Calculated maximum atomic spin moment and maximum gap near the Fermi level of cobalt-doped crystals

The maximum atomic spin moment and maximum gap near the Fermi level below were calculated for 12 cobalt-doped crystals with PBEsol, using Quantum ESPRESSO.

| crystal | crystal structure | defect | max. spin moment of an atom (μB) | max. gap near the Fermi level (eV) |
|---|---|---|---|---|
| AlF3 | R-3c | Co-doped, cell of 32 atoms | 3.0 | 4.07 |
| NaCrS2 | R-3m | Co-doped, cell of 28 atoms | 2.7 | 0.84 |
| LiBO2 | I-42d | Co-doped, cell of 32 atoms | 2.6 | 3.75 |
| LaB2ClO4 | P-1 | Co-doped, cell of 32 atoms | 2.5 | 1.98 |
| LiAlO2 | P3m1 | Co-doped, cell of 36 atoms | 2.4 | 0.92 |
| BaLiF3 | cubic perovskite | Co-doped, cell of 40 atoms | 1.9 | 4.58 |
| AlAgS2 | I-42d | Co-doped, cell of 32 atoms | 1.7 | 0.44 |
| NaCuO | I4/mmm | Co-doped, cell of 36 atoms | 1.7 | 0.64 |
| HfZnCu2S4 | I-4 | Co-doped, cell of 32 atoms | 1.6 | 0.24 |
| Li4NCl | C2/m | Co-doped, −1.5% biaxial strain in the (10-10) plane, cell of 24 atoms | 1.6 | 0.65 |
| VCu3Se4 | P-43m | Co-doped, cell of 32 atoms | 1.6 | 0.23 |
| PdF4 | I4_1md | Co-doped, cell of 30 atoms | 0.6 | 0.42 |

Of all entries, Co-doped AlF3 has the largest maximum atomic spin moment (3.0 μB) and Co-doped PdF4 the smallest (0.6 μB). As maximum atomic spin moment rises, maximum gap near the Fermi level mostly rises too. Co-doped NaCrS2 and Co-doped BaLiF3 break the pattern. The maximum atomic spin moment of Co-doped NaCrS2 is larger (2.7 μB against 1.9 μB), but its maximum gap near the Fermi level is smaller (0.84 eV against 4.58 eV).